## Crystals that contain scandium compared by band gap, mean nearest-neighbour distance and density of states near the Fermi level

The values of band gap, mean nearest-neighbour distance and density of states near the Fermi level in this table are calculated, not measured. They come from PBE runs in VASP 6.6.1 for 14 crystals that contain scandium. The mean atomic mass is not a calculated result. It follows from the formula.

| crystal | structure | band gap (eV) | mean nearest-neighbour distance (Å) | DOS within 0.2 eV of the Fermi level (states/eV per atom) | mean atomic mass (u) |
|---|---|---|---|---|---|
| ScAl2RuO6 | R3 | 0.000 | 1.918 | 0.566 | 30 |
| ScAgC2 | P4/nmm | 0.000 | 1.810 | 0.219 | 44 |
| ScAlAs2 | I4_1/amd | 0.000 | 2.616 | 0.193 | 55 |
| ScTaGe2S6 | Fm-3m | 0.000 | 2.608 | 0.305 | 56 |
| LaScH4 | R-3m | 0.000 | 2.147 | 0.322 | 31 |
| RbScNiN2 | P-4m2 | 0.000 | 2.274 | 0.186 | 43 |
| ScAlB4 | Pmmm | 0.000 | 1.980 | 0.237 | 19 |
| ScNbTe2 | P-3m1 | 0.000 | 2.864 | 0.497 | 98 |
| ScHfCo2 | Heusler | 0.000 | 2.722 | 0.466 | 85 |
| ScRu3C | Pm-3m | 0.000 | 2.207 | 0.681 | 72 |
| ScZn3B | Pm-3m | 0.000 | 2.287 | 0.650 | 50 |
| ScV2BrN2 | P-6m2 | 0.000 | 2.115 | 0.758 | 42 |
| ScVH2 | Pmmm | 0.000 | 1.846 | 0.592 | 24 |
| Sc6InSnC2 | Fm-3m | 0.000 | 2.460 | 0.358 | 53 |

The mean atomic mass and the mean nearest-neighbour distance tend to rise together. Some crystals do not follow this. ScAgC2 and LaScH4 do not fit the tendency. The mean atomic mass is 44 u for ScAgC2 and 31 u for LaScH4. The mean nearest-neighbour distance is 1.810 Å for ScAgC2 and 2.147 Å for LaScH4, so the mean nearest-neighbour distance of ScAgC2 is smaller.

One more exception comes from ScRu3C and Sc6InSnC2. Although the mean atomic mass of ScRu3C is higher at 72 u, compared with 53 u for Sc6InSnC2, the mean nearest-neighbour distance of ScRu3C is smaller at 2.207 Å, compared with 2.460 Å for Sc6InSnC2. The mean nearest-neighbour distance ranges from 1.810 Å for ScAgC2 to 2.864 Å for ScNbTe2.

Some of these crystals exist only on paper. The calculations do not tell which of them can be made.